# Bulk modulus and density in crystals of three elements

With SevenNet-0 in SevenNet 0.13.0, we calculate the bulk modulus and density of 13 crystals of three elements and list them below.

| crystal | bulk modulus (GPa) | density (g/cm³) |
|---|---|---|
| W2MoN3 (Imm2) | 355.14 | 13.47 |
| Hf3Pt2Si3 (Cmcm) | 163.01 | 12.38 |
| Ta2Nb4C3 (Cm) | 226.79 | 9.98 |
| WMoSi4 (P2) | 205.21 | 7.98 |
| TaSi2C3 (P3m1) | 206.71 | 6.48 |
| PdSeS (P2_13) | 80.20 | 6.42 |
| Sc3In2N5 (I4/mmm) | 191.53 | 5.97 |
| V4AlTe8 (F-43m) | 18.25 | 5.82 |
| VNiSi (half-Heusler) | 171.00 | 5.61 |
| SiGeSn2 (Pm) | 47.60 | 4.88 |
| Si5Sn2Pb (P-42m) | 57.00 | 4.58 |
| Sr4As2O (I4/mmm) | 41.50 | 4.37 |
| Li7HfO6 (R3) | 76.53 | 3.84 |

The density ranges from 3.84 g/cm³ for Li7HfO6 to 13.47 g/cm³ for W2MoN3. On the whole, the crystals with the higher bulk modulus also have the higher density. Compare Li7HfO6 and V4AlTe8. The bulk modulus of Li7HfO6 is higher, 76.53 GPa against 18.25 GPa, but its density is lower: 3.84 g/cm³ against 5.82 g/cm³.